# Table of shear moduli for crystals of space group Cmcm

The table lists the shear moduli of 7 crystals of space group Cmcm, calculated with PBE in GPAW 26.7.0. The mean atomic mass in the table was obtained from the chemical formula and was not a result of the calculations.

| crystal | shear modulus (GPa) | mean atomic mass (u) |
|---|---|---|
| Ge3Pb | 25.37 | 106 |
| Ge | 35.04 | 73 |
| MoSiGe | 154.77 | 66 |
| Li2AgSb | 19.08 | 61 |
| SiGe2 | 50.76 | 58 |
| K2LiSb | 8.33 | 52 |
| Si | 47.24 | 28 |

The mean atomic mass and the shear modulus did not show any consistent trend with respect to each other in this set. The highest shear modulus in the set belonged to MoSiGe, at 154.77 GPa, while K2LiSb had the lowest shear modulus, at 8.33 GPa. The mean shear modulus was 84.26 GPa among the 3 crystals that contain silicon and 21.95 GPa among those that did not.